Maximum zone-centre phonon frequency without LO shift and volume per atom across crystals of space group Cmcm

Below are 14 crystals of space group Cmcm. The maximum zone-centre phonon frequency without LO shift and volume per atom shown for them are MACE-MPA-0 results from MACE. The mean atomic mass needs no calculation of this kind. You can read it off the formula.

| crystal | max. phonon at Γ, no LO shift (cm⁻¹) | mean atomic mass (u) | volume per atom (Å³) |
|---|---|---|---|
| CaTe4S | 283 | 97.09 | 37.2 |
| RbNaSe | 249 | 62.48 | 35.4 |
| CsLuCdS3 | 301 | 86.08 | 29.1 |
| NaCu2Br3 | 196 | 64.97 | 27.3 |
| ZrPb2 | 135 | 168.54 | 25.4 |
| InCd2C | 449 | 87.91 | 22.4 |
| Au2PbP2 | 427 | 132.62 | 21.7 |
| BaMgSO | 628 | 52.42 | 21.0 |
| SrCuSeO | 477 | 61.53 | 20.6 |
| NiCu2Sn | 206 | 76.12 | 13.8 |
| CeGdCuO4 | 528 | 60.70 | 13.2 |
| LaTi2NbO7 | 610 | 39.96 | 12.7 |
| YSc2N3 | 578 | 36.81 | 12.7 |
| Al2SnO5 | 819 | 31.58 | 11.3 |

The mean atomic mass and the maximum zone-centre phonon frequency without LO shift tend to go opposite ways. A higher mean atomic mass usually comes with a lower maximum zone-centre phonon frequency without LO shift. There can be exceptions. Au2PbP2 and NaCu2Br3 break the pattern. The mean atomic mass of Au2PbP2 is higher: 132.62 u against 64.97 u. But its maximum zone-centre phonon frequency without LO shift is higher: 427 cm⁻¹ against 196 cm⁻¹. In the table, Al2SnO5 has the highest maximum zone-centre phonon frequency without LO shift. That value is 819 cm⁻¹. At the other end sits ZrPb2, with 135 cm⁻¹. Take the 5 crystals that contain oxygen as one group. Their maximum zone-centre phonon frequency without LO shift averages 612 cm⁻¹. Everything else averages 314 cm⁻¹.

We should keep in mind that not all of these crystals may be makeable. Calculations of this kind cannot show that. Some exist only on paper.